For 8 crystals of three elements, the band gaps were computed with VASP using r2SCAN. The values are collected in the table below. The crystal structures had been relaxed beforehand with PBEsol. Unlike the other columns, the mean atomic mass requires no calculation, since it is fixed by the formula.

```
crystal,structure,band gap (eV),mean atomic mass (u)
ScNbAs2,P-6m2,0.000,71.93
GaBiO3,R3c,3.519,65.34
Ba3Zr2O7,I4/mmm,3.725,58.87
Hf2TiO6,P-3m1,2.302,55.65
TaNb2N5,Cmc2_1,1.223,54.60
TiNbN2,P-3m1,0.000,42.20
Co2PF,R-3m,0.000,41.96
ZnSiN2,Pna2_1,3.952,30.37
```

Of the crystals listed, 3 contain niobium. Their mean band gap is 0.408 eV, against 2.700 eV for the remainder. No clear relation between mean atomic mass and band gap emerges from this table.